## Results for point defects in crystals that contain oxygen (change in volume per atom and distance to the site's neighbours)

The table lists 13 point defects in crystals that contain oxygen with their change in volume per atom and distance to the site's neighbours. Every value comes from my PBE0 calculations in the unnamed plane-wave code.

| crystal | crystal structure | defect | change in volume (%) | mean distance to neighbours (Å) |
|---|---|---|---|---|
| Bi2SeO2 | I4/mmm | Au-doped, cell of 25 atoms | 7.131 | 2.5326 |
| SrLu2O4 | Cmcm | Ca-doped, cell of 28 atoms | −1.237 | 2.5075 |
| AlAgO2 | R-3m | P-doped, cell of 52 atoms | 2.970 | 2.3529 |
| In2O3 | R-3c | 3.57% Au | 0.074 | 2.2083 |
| Ba2In2O5 | Ima2 | Zn-doped, cell of 36 atoms | −1.447 | 2.1909 |
| Ca2SiO4 | I4/mmm | S-doped, cell of 35 atoms | 6.141 | 2.1683 |
| Ta2NiO6 | P4_2/mnm | 25% Cr | −0.327 | 2.0323 |
| SrTiO3 | I4/mcm | Li-doped, cell of 40 atoms | 0.858 | 2.0270 |
| CaTiGeO5 | C2/c | Pb-doped, cell of 32 atoms | 3.564 | 2.0115 |
| CaGe2O5 | Pbam | Ga-doped, cell of 32 atoms | 1.362 | 1.9141 |
| SrRuTeO6 | P312 | N-doped, cell of 27 atoms | 0.457 | 1.9116 |
| Cu2GeO4 | I4_1/amd | Ga-doped, cell of 28 atoms | 0.016 | 1.8611 |
| LiC2O2 | C2/m | Si-doped, cell of 50 atoms | 1.657 | 1.5504 |

In this table, change in volume per atom does not follow distance to the site's neighbours in any consistent direction. Au-doped Bi2SeO2 and Ca-doped SrLu2O4 have nearly the same distance to the site's neighbours (2.5326 Å and 2.5075 Å), but their changes in volume per atom differ clearly: 7.131 % and −1.237 %. I get the largest distance to the site's neighbours for Au-doped Bi2SeO2 (2.5326 Å) and the smallest distance to the site's neighbours for Si-doped LiC2O2 (1.5504 Å).